Below are density and volume per atom for 8 crystals of two elements. The values were computed with RPBE+D3(BJ), using the unnamed plane-wave code. The mean atomic mass is not a calculated result. It follows from the formula.

```
crystal	structure	density (g/cm³)	mean atomic mass (u)	volume per atom (Å³)
LiF	CsCl type	2.99	13	7.2
AlN	zinc blende	3.48	20	9.8
AlNi3	Cu3Au type	8.55	51	9.9
BAs	zinc blende	5.79	43	12.3
MnPt	P4/mmm	16.09	125	12.9
TaRu	P4/mmm	16.89	141	13.9
ZnS	zinc blende	4.46	49	18.1
CuI	zinc blende	6.69	95	23.6
```

- The density of TaRu, 16.89 g/cm³, is the highest in the table. That of LiF, 2.99 g/cm³, is the lowest.
- Crystals with a higher density mostly have a higher mean atomic mass as well.
- Against the tendency: density 8.55 g/cm³ for AlNi3 and 6.69 g/cm³ for CuI, mean atomic mass 51 u and 95 u. The mean atomic mass of AlNi3 is thus lower despite its higher density.
- CuI has heavier atoms than AlNi3 yet the lower density. With density equal to mean atomic mass over volume per atom, the explanation is the space each atom of CuI occupies, 23.6 Å³ against 9.9 Å³.